In the following table you will find 13 films with (001) faces together with their density of states near the Fermi level and work function. All of these numbers were calculated with revPBE in Quantum ESPRESSO. The geometries were fixed in advance by a relaxation with PBE, and these calculations used them as they were.

\begin{tabular}{lrrrr}
\hline
crystal & crystal structure & film & DOS within 0.2 eV of the Fermi level (states/eV per atom) & work function (eV) \\
\hline
Pd5Pt2(001) & – & 14 Å, Pt at the surface & 2.20 & 5.55 \\
Pd(001) & – & 14 Å, Pd at the surface & 2.25 & 4.92 \\
IrRu(001) & Pmmn & 19.0 Å & 1.22 & 4.63 \\
TiAl4(001) & Immm & 21.1 Å & 0.77 & 4.58 \\
NiSi(001) & – & 8 Å, Si at the surface & 0.53 & 4.44 \\
TaSi2(001) & – & 9 Å, Ta at the surface & 0.80 & 4.23 \\
Zr2NiPt(001) & – & 8 Å, Pt at the surface & 0.91 & 4.07 \\
W2MoSi6(001) & C2/m & 8.9 Å & 0.49 & 3.97 \\
ZrNi(001) & – & 8 Å, Ni at the surface & 0.95 & 3.77 \\
HfTaSi4(001) & – & 9 Å, Hf at the surface & 0.52 & 3.54 \\
TaC(001) & rock salt & 9.0 Å & 0.32 & 3.33 \\
Zr2HfCN2(001) & Immm & 9.8 Å & 0.40 & 2.38 \\
HfN(001) & rock salt & 11.3 Å & 0.32 & 2.15 \\
\hline
\end{tabular}

- Of all the crystals here, Pd5Pt2(001) has the largest work function (5.55 eV), while HfN(001) has the smallest (2.15 eV).
- Crystals with a larger work function mostly have a higher density of states near the Fermi level as well.
- NiSi(001) and ZrNi(001) go against this: with 4.44 eV against 3.77 eV, NiSi(001) has the larger work function, while its density of states near the Fermi level (0.53 states/eV per atom) is lower than that of ZrNi(001) (0.95 states/eV per atom).
- The mean work function is 2.69 eV for the 3 crystals that contain hafnium and 4.35 eV for all other crystals here.